Crystals that contain oxygen: computed formation energy, density and volume per atom

The table summarizes the formation energy, density and volume per atom computed for 11 crystals that contain oxygen, using the MACE-MPA-0 method as implemented in MACE 0.3.16. The mean atomic mass column is determined by the formula of each crystal, not by the calculations.

```
crystal,structure,mean atomic mass (u),formation energy (eV/atom),density (g/cm³),volume per atom (Å³)
SnPb5O8,P4_22_12,91.62,-1.3680,7.950,19.14
TaBiO4,I4_1/a,75.65,-2.3816,9.208,13.64
BaSrHfPbO6,Pmmm,70.66,-2.6599,7.692,15.26
Ba3SrTa2O9,P-3m1,67.03,-3.1328,6.912,16.10
BaTi3Pb2O9,P3m1,55.95,-2.7182,7.076,13.13
ZnCdO2,Pmc2_1,52.45,-1.3477,5.995,14.53
InCuSnO4,Pmc2_1,51.58,-1.2751,6.888,12.44
Sr2TiPtO6,I4/m,51.42,-2.4811,6.802,12.55
BaSrZrTiO6,P4_2/mmc,46.00,-3.3079,5.521,13.84
SrCaGe2O6,P4/mmm,36.90,-2.3377,5.489,11.16
TiGeO4,P-42_1m,30.75,-2.4546,5.030,10.15
```

Crystals with a larger volume per atom tend to show a higher mean atomic mass as well. This tendency is not followed by Ba3SrTa2O9 and TaBiO4. Although the volume per atom of Ba3SrTa2O9 is larger (16.10 Å³ against 13.64 Å³), its mean atomic mass of 67.03 u is lower than the 75.65 u of TaBiO4. A further exception was found for BaSrZrTiO6 and BaTi3Pb2O9. The larger volume per atom was obtained for BaSrZrTiO6 (13.84 Å³ against 13.13 Å³), yet its mean atomic mass (46.00 u) is lower than that of BaTi3Pb2O9 (55.95 u). A close match in volume per atom between TaBiO4 (13.64 Å³) and BaSrZrTiO6 (13.84 Å³) is not reflected in the mean atomic mass, which amounts to 75.65 u and 46.00 u, respectively. When the crystals are divided according to whether they contain lead, mean volumes per atom of 15.84 Å³ (for the 3 that do) and 13.05 Å³ (for the others) are obtained.

No conclusion on whether each of these crystals can be made is drawn from these calculations. Some of them exist only as models.